## Values of surface energy and work function obtained for films with (010) faces

Using GPAW with PBEsol, the surface energy and work function were computed for 11 films with (010) faces. The table below summarises the results.

```
crystal,crystal structure,film,surface energy (J/m²),work function (eV)
Ca3Au(010),Pnma,14.6 Å,0.6,2.7
Fe3Co(010),Immm,5.9 Å,2.8,5.0
SrLaPd4As4(010),C2/m,8.6 Å,1.0,3.9
ZrSi(010),Cmcm,14.8 Å,2.2,3.3
Al5Cu3Ir(010),Imm2,19.5 Å,1.2,4.6
Zr3Hf3SiC2N3(010),Cm,5.0 Å,3.4,3.3
Nb2Cr2CN(010),P2_1/m,9.1 Å,3.3,4.0
HfMoSi(010),Pnma,3.5 Å,2.7,4.0
Ti2VSi3(010),Amm2,7.5 Å,2.3,4.5
Si2GeC(010),Cm,5.2 Å,1.0,4.7
FeNiF4(010),Cmmm,10.1 Å,0.4,5.3
```

Within this table, the surface energy showed no consistent dependence on the work function. The highest surface energy in the table was that of Zr3Hf3SiC2N3(010) (3.4 J/m²), and the lowest was that of FeNiF4(010) (0.4 J/m²).